## Hafnium vacancies: maximum atomic spin moment, maximum gap near the Fermi level and defect formation energy

Listed below are the maximum atomic spin moment, maximum gap near the Fermi level and defect formation energy of 9 hafnium vacancies. The numbers come from calculations with PBEsol as the method and GPAW as the code.

| crystal | crystal structure | defect | max. spin moment of an atom (μB) | max. gap near the Fermi level (eV) | defect formation energy (eV) |
|---|---|---|---|---|---|
| ZrHfO4 | C2/m | Hf vacancy, cell of 35 atoms | 0.47 | 3.112 | 18.187 |
| ZrHf2SnO8 | Pmmm | Hf vacancy (site 2 of 2), cell of 23 atoms | 0.46 | 1.976 | 17.848 |
| MgHfO3 | R3c | Hf vacancy, cell of 39 atoms | 0.40 | 4.493 | 16.904 |
| Hf2SiSnO8 | Imm2 | Hf vacancy (site 2 of 2), cell of 23 atoms | 0.38 | 2.130 | 16.415 |
| HfO2 | P4_2/nmc | Hf vacancy, −3% biaxial strain in the (001) plane, cell of 23 atoms | 0.37 | 3.225 | 5.681 |
| ZrHf2TiO8 | P-42m | Hf vacancy, cell of 23 atoms | 0.33 | 3.005 | 16.751 |
| HfZn2GeO6 | R3 | Hf vacancy, cell of 39 atoms | 0.24 | 2.874 | 14.971 |
| HfGe2N4 | R3m | Hf vacancy (6-fold site), cell of 27 atoms | 0.22 | 0.201 | 11.031 |
| HfSO | P2_13 | Hf vacancy, cell of 23 atoms | 0.01 | 2.920 | 11.956 |

The defect formation energy and the maximum atomic spin moment move mostly in the same direction: a higher defect formation energy usually goes with a larger maximum atomic spin moment. The Hf vacancy in HfZn2GeO6 and the Hf vacancy in HfO2 go against this tendency: the Hf vacancy in HfZn2GeO6 has the higher defect formation energy (14.971 eV against 5.681 eV), yet its maximum atomic spin moment is smaller, 0.24 μB against 0.37 μB. Each defect is taken as neutral, and any atom added or removed is exchanged with the pure element.